Table entries give the maximum atomic spin moment and density of states near the Fermi level for 11 films with (110) faces. These values come from PBE calculations carried out in FLEUR. The crystal structures had been relaxed with PBEsol before these calculations.

```
crystal	crystal structure	film	max. spin moment of an atom (μB)	DOS within 0.2 eV of the Fermi level (states/eV per atom)
NiPd(110)	P4/mmm	11.3 Å	0.88	1.55
CoPt(110)	P4/mmm	11.3 Å	2.02	1.31
Ti2W3(110)	–	11 Å, Ti at the surface	0.00	1.28
Fe2Ni3Ru(110)	P4/mmm	7.1 Å	2.92	1.10
FeNiPt2(110)	Pmmm	8.6 Å	3.14	1.08
Zr2Fe3Rh5(110)	–	10 Å, Zr at the surface	3.11	1.01
TiAu(110)	Pmma	7.3 Å	0.73	1.01
MnCoNiPd(110)	Pmm2	8.5 Å	3.68	0.93
AlFe2Ni3(110)	–	10 Å, Al at the surface	2.53	0.69
BaMnAu2(110)	P4/mmm	9.7 Å	4.08	0.68
MnRh2Ge(110)	Heusler	8.5 Å	3.83	0.59
```

The maximum atomic spin moment ranges from 0.00 μB for Ti2W3(110) to 4.08 μB for BaMnAu2(110). The maximum atomic spin moment and the density of states near the Fermi level tend to move in opposite directions. FeNiPt2(110) and AlFe2Ni3(110) run against this tendency. FeNiPt2(110) has the larger maximum atomic spin moment (3.14 μB against 2.53 μB), yet its density of states near the Fermi level is higher (1.08 states/eV per atom against 0.69 states/eV per atom). Averaged over the 3 crystals that contain manganese, the maximum atomic spin moment is 3.86 μB. The remaining crystals average 1.92 μB.